Computed formation energy and band gap for a set of crystals of space group I4/m

The table lists the formation energy and band gap of 10 crystals of space group I4/m, calculated with PBEsol in VASP. The mean atomic mass is not a calculated result. It follows from the chemical formula. Such calculations leave open whether all of these crystals can be made. A part of them exists only on paper.

```
crystal,formation energy (eV/atom),mean atomic mass (u),band gap (eV)
Ni4Mo,-0.11,66.1,0.00
Ag4Rh,0.16,106.9,0.00
Ba2AgSbO6,-1.84,60.0,0.85
Sr2NiSO6,-1.80,36.2,0.00
Sr2CaReS6,-1.21,59.4,0.00
Sr2PtTeO6,-1.77,59.4,0.19
Sr2MnSnO6,-2.34,44.5,0.75
Sc4AlN5,-1.87,27.7,0.16
NbAg4,0.28,104.9,0.00
ScTaPb2O6,-2.46,73.6,2.27
```

Within the table, the 5 crystals that contain oxygen show a mean band gap of 0.81 eV, compared with 0.03 eV for those that do not. Crystals with a larger band gap tend to have a lower formation energy. Counter to this, Ba2AgSbO6 combines a larger band gap than Sr2MnSnO6 (0.85 eV against 0.75 eV) with a higher formation energy (−1.84 eV/atom against −2.34 eV/atom).